## Results for crystals that contain boron: band gap and density

Calculations with revPBE+D3(BJ) in CP2K 2026.2 gave the band gap and density of 13 crystals that contain boron, which are listed in the table.

| crystal | band gap (eV) | density (g/cm³) |
|---|---|---|
| B3SbAs2 (Imm2) | 0.9 | 5.745 |
| GaB6Sb2As5 (R3m) | 0.0 | 5.673 |
| InB2AsP2 (P3m1) | 0.0 | 4.858 |
| GaB3SbN3 (Pmm2) | 0.0 | 4.447 |
| BN (rock salt) | 1.4 | 3.952 |
| BN (NiAs type) | 1.7 | 3.900 |
| BN (zinc blende) | 4.6 | 3.552 |
| BP (wurtzite) | 1.0 | 3.126 |
| AlB6P7 (R3m) | 0.0 | 3.020 |
| CsBC7 (Amm2) | 0.4 | 2.818 |
| AlB2AsN2 (Cm) | 0.0 | 2.797 |
| MgB2 (P6/mmm) | 0.0 | 2.752 |
| AlB3N4 (Imm2) | 2.4 | 2.589 |

The band gap and the density showed no evident connection across these crystals. For the 6 entries that contain nitrogen, the mean band gap came to 1.7 eV. For the others it came to 0.3 eV.

Some of the crystals here exist only on paper, and the calculations did not indicate which of them can be made.